## Computed values for crystals that contain germanium: volume per atom and density

For 12 crystals that contain germanium I ran PET-OMAD-S calculations in UPET. The table shows the resulting volume per atom and density. The average atomic mass is fixed by the formula, so it doesn't depend on the calculations.

| crystal | volume per atom (Å³) | mean atomic mass (u) | density (g/cm³) |
|---|---|---|---|
| CaBe2Ge2 (P4/nmm) | 15.50 | 40.67 | 4.4 |
| SiGe2 (P3m1) | 21.71 | 57.78 | 4.4 |
| SiGe3 (C2/m) | 21.97 | 61.49 | 4.6 |
| SiGe5Sn2 (Pm) | 25.13 | 78.58 | 5.2 |
| SiGe5C4 (Cm) | 13.44 | 43.93 | 5.4 |
| Ge9Pb (Cm) | 24.38 | 86.09 | 5.9 |
| SiGe5N8 (F-43m) | 9.65 | 35.95 | 6.2 |
| GeSnTe2 (Pm) | 28.95 | 111.63 | 6.4 |
| Zr2SiGe3 (C2) | 17.29 | 71.40 | 6.9 |
| InGe (CsCl type) | 21.76 | 93.72 | 7.2 |
| Cu8Si3Ge (I4mm) | 12.74 | 55.44 | 7.2 |
| TaGe (zinc blende) | 24.07 | 126.79 | 8.7 |

I see a tendency for a larger volume per atom to come with a higher mean atomic mass, with a few entries that don't follow it. It doesn't hold for every pair. For CaBe2Ge2 I get a volume per atom of 15.50 Å³ and a mean atomic mass of 40.67 u, for Cu8Si3Ge a volume per atom of 12.74 Å³ and a mean atomic mass of 55.44 u, so CaBe2Ge2 has the larger volume per atom but its mean atomic mass is lower. Likewise, SiGe5Sn2 has a larger volume per atom than InGe (25.13 Å³ compared with 21.76 Å³), and still its mean atomic mass is lower, at 78.58 u compared with 93.72 u. I get a mean volume per atom of 17.42 Å³ for the 7 crystals that contain silicon and 22.93 Å³ for all others.